Films with (11-20) faces, with computed ionisation energy and band gap

Listed below are the ionisation energy and band gap of 11 films with (11-20) faces. None of the values is taken from experiment: each was calculated with PBE, with GPAW used for the runs. The calculations were performed on structures previously relaxed with r2SCAN.

```json
[
  {"crystal": "AlInSbP(11-20)", "crystal structure": "R3m", "film": "8.5 Å", "ionisation energy (eV)": 5.079, "band gap (eV)": 1.15},
  {"crystal": "MgCdSeS(11-20)", "crystal structure": "P3m1", "film": "8.3 Å", "ionisation energy (eV)": 6.313, "band gap (eV)": 2.35},
  {"crystal": "NaCNO(11-20)", "crystal structure": "R3m", "film": "3.5 Å", "ionisation energy (eV)": 6.541, "band gap (eV)": 5.01},
  {"crystal": "Al3AsPN(11-20)", "crystal structure": "P3m1", "film": "7.3 Å", "ionisation energy (eV)": 5.152, "band gap (eV)": 1.31},
  {"crystal": "ZnCdTe2(11-20)", "crystal structure": "P3m1", "film": "8.8 Å", "ionisation energy (eV)": 5.357, "band gap (eV)": 1.84},
  {"crystal": "Ba2PCl(11-20)", "crystal structure": "R-3m", "film": "6.9 Å", "ionisation energy (eV)": 2.866, "band gap (eV)": 0.55},
  {"crystal": "PbS(11-20)", "crystal structure": "P6_3mc", "film": "6.2 Å", "ionisation energy (eV)": 5.022, "band gap (eV)": 1.16},
  {"crystal": "Mg2PCl(11-20)", "crystal structure": "P-6m2", "film": "13.4 Å", "ionisation energy (eV)": 4.906, "band gap (eV)": 1.51},
  {"crystal": "SiGe(11-20)", "crystal structure": "P-6m2", "film": "11.7 Å, H-capped", "ionisation energy (eV)": 4.462, "band gap (eV)": 1.04},
  {"crystal": "Si3Ge(11-20)", "crystal structure": "R3m", "film": "3.9 Å, H-capped", "ionisation energy (eV)": 5.032, "band gap (eV)": 2.13},
  {"crystal": "CsSbF6(11-20)", "crystal structure": "R-3", "film": "11.3 Å", "ionisation energy (eV)": 9.422, "band gap (eV)": 5.50}
]
```

Of the crystals listed, CsSbF6(11-20) has the highest ionisation energy (9.422 eV), while Ba2PCl(11-20) has the lowest ionisation energy (2.866 eV). If the crystals are compared pairwise, the one with the larger band gap mostly also has the higher ionisation energy. If Mg2PCl(11-20) is compared with AlInSbP(11-20), the tendency is seen to be reversed. The band gap of Mg2PCl(11-20) (1.51 eV) is larger than that of AlInSbP(11-20) (1.15 eV), whereas its ionisation energy (4.906 eV) is lower than that of AlInSbP(11-20) (5.079 eV). For the 4 crystals that contain phosphorus, the ionisation energy averages 4.501 eV. The remaining crystals average 6.021 eV.